Minimum optical phonon frequency, maximum zone-centre phonon frequency without LO shift, mean nearest-neighbour distance and density of crystals that contain copper

The table lists the minimum optical phonon frequency, maximum zone-centre phonon frequency without LO shift, mean nearest-neighbour distance and density of 13 crystals that contain copper. The values were calculated with SevenNet-l3i5 in SevenNet.

| crystal | structure | min. optical phonon at Γ (cm⁻¹) | max. phonon at Γ, no LO shift (cm⁻¹) | mean nearest-neighbour distance (Å) | density (g/cm³) |
|---|---|---|---|---|---|
| CuAg2Mo2 | I4mm | 78.24 | 266.92 | 2.69 | 10.1 |
| NiCuAgSn | Pmn2_1 | 58.18 | 209.25 | 2.62 | 9.3 |
| CoCu | R-3m | 119.79 | 294.76 | 2.50 | 8.9 |
| Mn2Cu2BiAs | P4mm | 56.16 | 189.85 | 2.68 | 8.6 |
| Ni2CuPdSn4 | P2/m | 31.67 | 247.02 | 2.62 | 8.5 |
| Cu3AuO2 | R-3m | 57.45 | 613.80 | 1.88 | 8.3 |
| Ni2CuSn3 | R-3c | 44.63 | 237.71 | 2.54 | 8.3 |
| VCu2Ge | P4/mmm | 105.33 | 291.03 | 2.56 | 7.9 |
| Ce2CuO4 | I4/mmm | 94.53 | 466.25 | 2.20 | 7.2 |
| Mg2CuGeO4 | R3m | −74.70 | 533.34 | 2.12 | 4.9 |
| Mg3Cu2O5 | I4/mmm | 82.94 | 543.32 | 2.11 | 4.9 |
| ZnCu3F8 | Cmmm | 29.19 | 420.82 | 1.99 | 4.8 |
| Cu2SiO4 | I4_1/amd | 85.90 | 832.36 | 1.74 | 4.7 |

The density of CuAg2Mo2 is 10.1 g/cm³. This is the highest value in the table. The density of Cu2SiO4 is the lowest, at 4.7 g/cm³. The table shows a tendency. The higher the density, the larger the mean nearest-neighbour distance, in most cases. Cu3AuO2 and Mg2CuGeO4 are an exception. Cu3AuO2 has the higher density (8.3 g/cm³ against 4.9 g/cm³). Yet its mean nearest-neighbour distance is smaller, at 1.88 Å against 2.12 Å. An additional exception involves CoCu and Ni2CuPdSn4. CoCu has a higher density, with 8.9 g/cm³ against 8.5 g/cm³ for Ni2CuPdSn4. Its mean nearest-neighbour distance of 2.50 Å is nevertheless smaller than the 2.62 Å of Ni2CuPdSn4. The 5 crystals that contain oxygen have a mean density of 6.0 g/cm³. The others have a mean of 8.3 g/cm³. In the table, a negative phonon frequency stands for an imaginary frequency. An imaginary frequency means that the structure is not stable in this form.